Crystals of three elements, volume per atom, Young's modulus, density of states near the Fermi level and density

The 12 crystals of three elements in the table are listed with their volume per atom, Young's modulus, density of states near the Fermi level and density. These were obtained from calculations with PBEsol in SIESTA.

```
crystal            volume per atom (Å³)  Young's modulus (GPa)  DOS within 0.2 eV of the Fermi level (states/eV per atom)  density (g/cm³)
KMg2Ga (F-43m)                    25.65                  27.44                                                       0.55              2.5
Li2AlAg (F-43m)                   15.19                  84.74                                                       0.32              4.1
Sr5AlCd4 (P4/mmm)                 30.07                  42.59                                                       0.62              5.1
MgZnO2 (P4/mmm)                    9.59                 264.04                                                       0.03              5.3
Cd3SnS4 (Pm-3m)                   20.77                  96.32                                                       0.15              5.8
Zn4TeSe3 (Pm-3m)                  20.01                  97.59                                                       0.36              6.5
Al2CuRu (P4/mmm)                  13.13                 232.24                                                       0.30              6.9
ScZn2Ni (Heusler)                 13.85                 125.43                                                       0.44              7.0
BaHg2P2 (P-3m1)                   24.85                  65.51                                                       0.06              8.0
YRh3B (Pm-3m)                     14.40                 243.28                                                       0.70              9.4
InNi2Cu (P4/mmm)                  12.91                 176.71                                                       0.36              9.5
NiAg5Sn2 (Pmm2)                   17.36                  89.71                                                       0.36             10.0
```

Crystals with a higher Young's modulus mostly have a smaller volume per atom. Compare Cd3SnS4 with Li2AlAg: the Young's modulus is 96.32 GPa and 84.74 GPa, so Cd3SnS4 has the higher Young's modulus. The volume per atom of Cd3SnS4 (20.77 Å³) is nevertheless larger than that of Li2AlAg (15.19 Å³).

YRh3B and InNi2Cu deviate too: the higher Young's modulus belongs to YRh3B (243.28 GPa, against 176.71 GPa for InNi2Cu), but so does the larger volume per atom (14.40 Å³, against 12.91 Å³). Highest value of Young's modulus: MgZnO2, 264.04 GPa. Lowest value: KMg2Ga, 27.44 GPa.